Crystals that contain selenium: elastic constant C11, density and elastic constant C13

Here the elastic constant C11, density and elastic constant C13 of 11 crystals that contain selenium are shown. Each value was calculated in SevenNet, with SevenNet-0+D3(BJ) as the method.

```
crystal             C11 (GPa)  density (g/cm³)  C13 (GPa)
Th2SeN2 (I4/mmm)        176.4            9.342         52
AlGaIn2Se6 (P-6m2)       70.0            5.430         45
Zn5Te2Se2S (R3m)         91.2            5.318         42
ZnSe (wurtzite)          95.6            5.261         42
HfSeS (P3m1)            115.6            7.129         17
ZrHfSe4 (I-4m2)         141.3            6.442         15
K3NaSe2O8 (P-3m1)        59.8            3.128         15
Ga2In2Se3S (P3m1)        70.2            5.016         13
Ga7InSe7S (P3m1)         80.9            4.928         11
GeSn2Se6 (P-31m)         85.2            5.712          9
Ga4TeSeS2 (R3m)          54.5            4.746          8
```

A higher density mostly goes with a higher elastic constant C11 in this table, but not in every case. The trend does not hold everywhere. Compared with ZnSe, AlGaIn2Se6 has a higher density (5.430 g/cm³ against 5.261 g/cm³), but its elastic constant C11 is lower (70.0 GPa against 95.6 GPa). The highest density in the table is found for Th2SeN2 (9.342 g/cm³), and the lowest density for K3NaSe2O8 (3.128 g/cm³).